Calculated density of states near the Fermi level, distance to the site's neighbours, change in volume per atom and substitution energy for point defects in crystals that contain silicon

None of the numbers in this table were measured. They are the density of states near the Fermi level, distance to the site's neighbours, change in volume per atom and substitution energy of 8 point defects in crystals that contain silicon, computed with PBEsol in VASP 6.6.1.

| crystal | crystal structure | defect | DOS within 0.4 eV of the Fermi level (states/eV per atom) | mean distance to neighbours (Å) | change in volume (%) | substitution energy (eV) |
|---|---|---|---|---|---|---|
| Si4GeSn2C5 | Pm | Al-doped, cell of 24 atoms | 0.1 | 2.12 | -2.738 | -1.12 |
| Si2GeSnC2 | P3m1 | Ga-doped, cell of 24 atoms | 0.1 | 2.31 | -0.808 | -0.10 |
| CoNiSi4 | R-3m | Ru-doped, cell of 24 atoms | 0.2 | 2.38 | 2.546 | 0.97 |
| Si3Pb | P-4m2 | Ga-doped, cell of 32 atoms | 0.2 | 2.40 | -1.895 | -0.81 |
| CoSi2 | fluorite | Pd-doped, cell of 24 atoms | 0.3 | 2.44 | 2.669 | 0.73 |
| SrAuSi3 | I4mm | As-doped, cell of 25 atoms | 0.3 | 2.63 | 1.264 | 0.06 |
| TiVSi2 | Cmmm | Y-doped, cell of 32 atoms | 0.7 | 3.01 | 6.368 | 0.08 |
| Ti7Nb3Si6 | P-62m | Sc-doped, cell of 32 atoms | 0.8 | 3.03 | 1.040 | -0.06 |

No crystal here exceeds Sc-doped Ti7Nb3Si6 in distance to the site's neighbours, which reaches 3.03 Å, and none falls below Al-doped Si4GeSn2C5, at 2.12 Å. As a rule of thumb, the density of states near the Fermi level follows the distance to the site's neighbours here. A crystal whose distance to the site's neighbours is larger mostly has a density of states near the Fermi level that is higher. Each defect here is neutral, and its energy is defined with respect to the pure elements, with which atoms are exchanged.